Table of electron affinity and minimum direct gap for films that contain gallium

Data: electron affinity and minimum direct gap of 8 films that contain gallium, each value calculated in VASP with HSE06. The structures used here are those relaxed with r2SCAN.

```
crystal            crystal structure    film  electron affinity (eV)  minimum direct gap (eV)
AlGa3InP5(11-20)                 R3m   5.9 Å                   4.702                     1.33
AlGa2Sb2As(11-20)               P3m1   6.4 Å                   4.543                     0.99
GaInAs2(11-20)                   R3m   6.2 Å                   4.402                     1.28
Al3Ga2Sb5(100)                  Imm2   8.7 Å                   3.829                     1.35
GaSb(10-10)                 wurtzite  11.2 Å                   3.817                     1.28
GaIn4As5(11-20)                  R3m   8.5 Å                   3.776                     1.53
GaInSb2(11-20)                   R3m   9.1 Å                   3.684                     1.47
GaP(0001)                       R-3m   6.4 Å                   2.598                     2.84
```

In the table, AlGa3InP5(11-20) has the largest electron affinity, at 4.702 eV, and GaP(0001) has the smallest electron affinity, at 2.598 eV. The electron affinity tends to fall as the minimum direct gap rises.

Compare AlGa3InP5(11-20) with GaInAs2(11-20): the minimum direct gap is 1.33 eV and 1.28 eV, so AlGa3InP5(11-20) has the larger minimum direct gap. The electron affinity of AlGa3InP5(11-20) (4.702 eV) is nevertheless larger than that of GaInAs2(11-20) (4.402 eV). For the 3 crystals that contain aluminium, the electron affinity averages 4.358 eV, compared with 3.655 eV for all others.